For 9 crystals of two elements, the Fermi velocities were calculated with PBE using GPAW, and the results are collected in the following table. The crystal structures were relaxed beforehand with a different method, PBEsol. The mean atomic mass is not a result of the calculations. It follows directly from the chemical formula.

| crystal | mean atomic mass (u) | mean Fermi velocity (×10⁵ m/s) |
|---|---|---|
| TaSi2 (P6/mmm) | 79.0 | 8.94 |
| Cu3Pd (Cu3Au type) | 74.3 | 7.00 |
| TiAl3 (I4/mmm) | 32.2 | 4.61 |
| LaPd3 (Cu3Au type) | 114.5 | 7.38 |
| AlIr (CsCl type) | 109.6 | 4.65 |
| VN (WC type) | 32.5 | 2.50 |
| Ni3Si (Cu3Au type) | 51.0 | 1.69 |
| CuO (P4_2/mmc) | 39.8 | 3.04 |
| NiCu (P4/nmm) | 61.1 | 2.69 |

Crystals with a higher mean atomic mass tend to have a higher Fermi velocity as well, although the relation is not strict. The comparison of Ni3Si with TiAl3 runs against this pattern. Although Ni3Si has a higher mean atomic mass (51.0 u versus 32.2 u), its Fermi velocity of 1.69 ×10⁵ m/s is lower than that of TiAl3 (4.61 ×10⁵ m/s). In this set, TaSi2 stands at the top in Fermi velocity, with 8.94 ×10⁵ m/s, and Ni3Si at the bottom, with 1.69 ×10⁵ m/s.